# Crystals of three elements compared by minimum direct gaps

For 12 crystals of three elements, the table gives the minimum direct gaps that PBE0@PBE calculations in GPAW yield. PBE provides the relaxed crystal structures that these calculations start from. We take the mean atomic mass from the chemical formula. No calculation is needed for it.

| crystal | structure | minimum direct gap (eV) | mean atomic mass (u) |
|---|---|---|---|
| Ca3BN3 | P4/mmm | 2.3 | 25 |
| CsReS4 | I4_1/amd | 2.7 | 75 |
| SrMg2Sb2 | P-3m1 | 2.8 | 76 |
| BaHgO2 | R-3m | 5.0 | 92 |
| YNbO4 | P2_1 | 5.8 | 41 |
| TaAlO4 | Pbcn | 5.9 | 45 |
| SrMoO4 | I4_1/a | 6.3 | 41 |
| Cs3BrCl2 | P-3m1 | 6.7 | 92 |
| Zr3GeO8 | I-42m | 6.9 | 40 |
| ZrHfO4 | Pmmn | 6.9 | 56 |
| LiLuO2 | R-3m | 7.2 | 53 |
| CaAlF5 | C2/c | 10.2 | 23 |

The smallest minimum direct gap belongs to Ca3BN3 (2.3 eV), the largest minimum direct gap to CaAlF5 (10.2 eV). Knowing the minimum direct gap of a crystal in this table tells us little about its mean atomic mass.